### Degree of spin polarisation near the Fermi level and basal-plane Drude plasma energy for a set of crystals that contain platinum

The table below lists the degree of spin polarisation near the Fermi level and basal-plane Drude plasma energy of 10 crystals that contain platinum, as calculated with PBE in VASP.

| crystal | structure | degree of spin polarisation (%) | basal-plane Drude plasma energy (eV) |
|---|---|---|---|
| VPt3 | I4/mmm | 33 | 4.473 |
| Fe2PdPt | I4/mmm | 50 | 6.163 |
| TiCoCuPt | P4mm | 23 | 3.282 |
| MnPt | P4/mmm | 17 | 5.051 |
| NiCuPt2 | P-6m2 | 66 | 6.418 |
| AlCoPt | P3m1 | 31 | 5.647 |
| FeCoPt2 | I-4m2 | 55 | 4.812 |
| TaCoPtRu | P4mm | 3 | 4.298 |
| FePdPt | P3m1 | 53 | 7.103 |
| Co2NiPt | P4/mmm | 68 | 6.536 |

A higher degree of spin polarisation near the Fermi level is, for the most part, accompanied by a higher basal-plane Drude plasma energy. One departure concerns VPt3 and MnPt. With a degree of spin polarisation near the Fermi level of 33 %, VPt3 exceeds MnPt (17 %), while its basal-plane Drude plasma energy, at 4.473 eV, is lower than that of MnPt, at 5.051 eV. A similar exception is presented by NiCuPt2 and FePdPt. Of the two, NiCuPt2 has the higher degree of spin polarisation near the Fermi level (66 % and 53 %, respectively), while its basal-plane Drude plasma energy of 6.418 eV is nonetheless lower than the value of 7.103 eV obtained for FePdPt. Within this set, the highest basal-plane Drude plasma energy belongs to FePdPt (7.103 eV), while the lowest basal-plane Drude plasma energy is found for TiCoCuPt (3.282 eV).